The maximum gap near the Fermi level, distance to the site's neighbours and change in volume per atom below were calculated for 11 point defects in crystals that contain germanium with PBE, using VASP 6.6.1.

```json
[
  {"crystal": "KNaGeF6", "crystal structure": "F-43m", "defect": "4.17% O", "max. gap near the Fermi level (eV)": 3.583, "mean distance to neighbours (Å)": 1.86, "change in volume (%)": 0.50},
  {"crystal": "Si2GeSnO8", "crystal structure": "Cmm2", "defect": "Ga-doped, cell of 24 atoms", "max. gap near the Fermi level (eV)": 2.023, "mean distance to neighbours (Å)": 1.98, "change in volume (%)": 3.64},
  {"crystal": "HfGeO4", "crystal structure": "I4_1/a", "defect": "Sb-doped, cell of 24 atoms", "max. gap near the Fermi level (eV)": 1.982, "mean distance to neighbours (Å)": 2.02, "change in volume (%)": 3.90},
  {"crystal": "Si2GeN4", "crystal structure": "Cc", "defect": "12.5% C", "max. gap near the Fermi level (eV)": 1.781, "mean distance to neighbours (Å)": 1.85, "change in volume (%)": 2.18},
  {"crystal": "BaHgGeSe4", "crystal structure": "Ama2", "defect": "Si-doped, cell of 28 atoms", "max. gap near the Fermi level (eV)": 1.382, "mean distance to neighbours (Å)": 2.31, "change in volume (%)": -0.58},
  {"crystal": "SiGeSn2O8", "crystal structure": "Cmmm", "defect": "Sb-doped, cell of 24 atoms", "max. gap near the Fermi level (eV)": 0.480, "mean distance to neighbours (Å)": 2.08, "change in volume (%)": 1.75},
  {"crystal": "SiGe5N8", "crystal structure": "I-4", "defect": "12.5% S", "max. gap near the Fermi level (eV)": 0.403, "mean distance to neighbours (Å)": 2.25, "change in volume (%)": 11.60},
  {"crystal": "Si11Ge", "crystal structure": "P-4m2", "defect": "4.55% Al", "max. gap near the Fermi level (eV)": 0.390, "mean distance to neighbours (Å)": 2.45, "change in volume (%)": 1.12},
  {"crystal": "GeSnO4", "crystal structure": "I4_1md", "defect": "16.7% Sb", "max. gap near the Fermi level (eV)": 0.379, "mean distance to neighbours (Å)": 2.04, "change in volume (%)": 1.07},
  {"crystal": "GeTe", "crystal structure": "R3m", "defect": "6.25% Sb", "max. gap near the Fermi level (eV)": 0.323, "mean distance to neighbours (Å)": 3.07, "change in volume (%)": 0.82},
  {"crystal": "GeS", "crystal structure": "R3m", "defect": "6.25% Sb, −3% biaxial strain in the (0001) plane", "max. gap near the Fermi level (eV)": 0.244, "mean distance to neighbours (Å)": 2.74, "change in volume (%)": 7.16}
]
```

As maximum gap near the Fermi level rises, distance to the site's neighbours mostly falls. Against this tendency, the maximum gap near the Fermi level of Si-doped BaHgGeSe4 exceeds that of GeSnO4 with 16.7% Sb (1.382 eV against 0.379 eV), while its distance to the site's neighbours is larger: 2.31 Å against 2.04 Å.

Ga-doped Si2GeSnO8 and Si2GeN4 with 12.5% C are another exception. Ga-doped Si2GeSnO8 has the larger maximum gap near the Fermi level (2.023 eV against 1.781 eV), yet its distance to the site's neighbours is larger than that of Si2GeN4 with 12.5% C (1.98 Å against 1.85 Å). The largest maximum gap near the Fermi level belongs to KNaGeF6 with 4.17% O (3.583 eV), the smallest to GeS with 6.25% Sb (0.244 eV).